**Crystals that contain phosphorus: band gap and volume per atom**

Calculated with r2SCAN+D3(BJ)-ATM in the unnamed code: band gap and volume per atom for 12 crystals that contain phosphorus. Mean atomic mass is taken from the formula alone.

```
crystal            band gap (eV)  mean atomic mass (u)  volume per atom (Å³)
Ga4SbAsP2 (I-4)              1.2                  67.2                 22.52
Ga5InP6 (Cm)                 1.7                  54.1                 20.92
Al3GaP2N2 (P3m1)             0.0                  30.1                 15.10
Ga3Bi2P (Imm2)               0.0                 109.7                 27.16
Ga3Sb2P (I-4m2)              0.5                  80.6                 25.45
SrHgPI (Pmm2)                1.1                 111.5                 33.86
Ga2CuPS2 (I-4m2)             0.8                  49.7                 18.96
Al2In2As3P (Fmm2)            1.5                  67.4                 24.55
Ga3As2P (I-4m2)              1.5                  65.0                 21.64
GaInSbP (R3m)                0.0                  84.3                 27.02
MoP (WC type)                0.0                  63.5                 14.28
AlGaPN (P3m1)                0.0                  35.4                 15.35
```

SrHgPI has the largest volume per atom at 33.86 Å³. MoP has the smallest volume per atom at 14.28 Å³. Volume per atom tends to be larger where mean atomic mass is higher. Compare MoP and Ga2CuPS2. MoP has a higher mean atomic mass (63.5 u vs 49.7 u), but its volume per atom is smaller: 14.28 Å³ vs 18.96 Å³.